Computed ionisation energy, electron affinity and minimum direct gap for films that contain antimony

This table covers 10 films that contain antimony. For each crystal it gives the ionisation energy, electron affinity and minimum direct gap. The values come from calculations with LAK in VASP 6.6.1. The crystal structures were relaxed beforehand with PBE.

| crystal | crystal structure | film | ionisation energy (eV) | electron affinity (eV) | minimum direct gap (eV) |
|---|---|---|---|---|---|
| Al2SbAs(11-20) | R3m | 8.5 Å | 5.293 | 3.940 | 1.72 |
| LaSbSe2O(100) | P4/nmm | 8.1 Å | 5.221 | 4.079 | 1.15 |
| GaInSbAs(11-20) | P3m1 | 8.7 Å | 5.095 | 3.734 | 1.36 |
| Ga2SbAs(11-20) | P3m1 | 10.6 Å | 4.960 | 3.879 | 1.08 |
| InSb(10-10) | wurtzite | 4.0 Å | 4.944 | 3.576 | 1.60 |
| Al2GaSb3(11-20) | P3m1 | 8.8 Å | 4.933 | 3.852 | 1.48 |
| Al5B5Sb2As8(11-20) | – | 9 Å, Sb at the surface | 4.931 | 4.162 | 1.13 |
| CoSbS(001) | P2_13 | 8.8 Å | 4.926 | 4.437 | 0.61 |
| GaIn4Sb3As2(11-20) | R3m | 9.0 Å | 4.901 | 3.918 | 0.98 |
| BiSb(11-20) | R3m | 6.7 Å | 4.662 | 4.219 | 0.60 |

Crystals with a higher ionisation energy mostly have a larger minimum direct gap as well. An exception is LaSbSe2O(100). Its ionisation energy of 5.221 eV is higher than the 4.944 eV of InSb(10-10). Its minimum direct gap of 1.15 eV is smaller than the 1.60 eV of InSb(10-10). Al5B5Sb2As8(11-20) (4.931 eV) and CoSbS(001) (4.926 eV) are close in ionisation energy. In minimum direct gap they are far apart, at 1.13 eV and 0.61 eV.